### Results for crystals of two elements: transverse speed of sound and elastic constant C44

The following table gives calculated values of the transverse speed of sound and elastic constant C44 for 13 crystals of two elements. All calculations were carried out with MACE-MPA-0 in MACE 0.3.16.

| crystal | transverse speed of sound (km/s) | C44 (GPa) |
|---|---|---|
| NbN (WC type) | 4.671 | 138 |
| WC (WC type) | 4.013 | 231 |
| AlFe (CsCl type) | 3.914 | 142 |
| Co4Rh (I4/mmm) | 3.288 | 145 |
| FeIr7 (Fm-3m) | 3.237 | 248 |
| ErAl2 (cubic Laves) | 3.119 | 57 |
| Ta8C5 (R-3m) | 2.662 | 71 |
| Ti5Ni3 (P4/mmm) | 2.518 | 55 |
| Cu3Pd (Cu3Au type) | 2.422 | 85 |
| YZn2 (cubic Laves) | 2.395 | 35 |
| PbS (rock salt) | 1.861 | 16 |
| LuIn3 (Cu3Au type) | 1.801 | 35 |
| CaHg (CsCl type) | 1.572 | 20 |

The transverse speed of sound ranged from 1.572 km/s for CaHg to 4.671 km/s for NbN. The transverse speed of sound and the elastic constant C44 went largely together: a higher transverse speed of sound usually came with a higher elastic constant C44.

This did not hold for NbN and FeIr7. The transverse speed of sound of NbN was higher (4.671 km/s against 3.237 km/s), while its elastic constant C44 was lower (138 GPa against 248 GPa). The crystals Co4Rh and FeIr7 had nearly the same transverse speed of sound, 3.288 km/s and 3.237 km/s, but clearly different values of the elastic constant C44: 145 GPa and 248 GPa.